Calculated densities of states at the Fermi level of crystals of four elements

This table gives calculated values of densities of states at the Fermi level for 8 crystals of four elements. The calculations were done with LDA in FLEUR. Note for beginners: the structures were not relaxed with the same method. That step was done beforehand with PBE. The mean atomic mass is included for comparison. It follows from the formula rather than from the calculations.

| crystal | structure | mean atomic mass (u) | DOS at the Fermi level (states/eV per atom) |
|---|---|---|---|
| GaInCo2Cu2 | P-6m2 | 72 | 0.7 |
| GaInNi2Cu2 | P-6m2 | 72 | 0.5 |
| GaInCu2Pd2 | P-6m2 | 87 | 0.4 |
| Zr2HfCN2 | P3m1 | 67 | 0.3 |
| GaNi2Cu2Ag3 | Pmmm | 80 | 0.3 |
| TiNbPb2O6 | P4/mmm | 65 | 0.3 |
| Sr2TiNbO6 | P4/mmm | 41 | 0.2 |
| AlGaPN | Pmm2 | 35 | 0.0 |

The highest density of states at the Fermi level in this table is that of GaInCo2Cu2, 0.7 states/eV per atom, while the lowest is that of AlGaPN, 0.0 states/eV per atom. As a rule, crystals with a higher mean atomic mass also have a higher density of states at the Fermi level, though there are exceptions. Not every pair follows this. The density of states at the Fermi level of GaInCu2Pd2 (0.4 states/eV per atom) is lower than that of GaInCo2Cu2 (0.7 states/eV per atom), even though GaInCu2Pd2 has a higher mean atomic mass, 87 u against 72 u. Splitting the table in two is useful here: the 3 crystals that contain indium average 0.5 states/eV per atom in density of states at the Fermi level, and the others average 0.2 states/eV per atom.

A calculation like this says nothing about whether all of these crystals can be made. Some exist only on paper.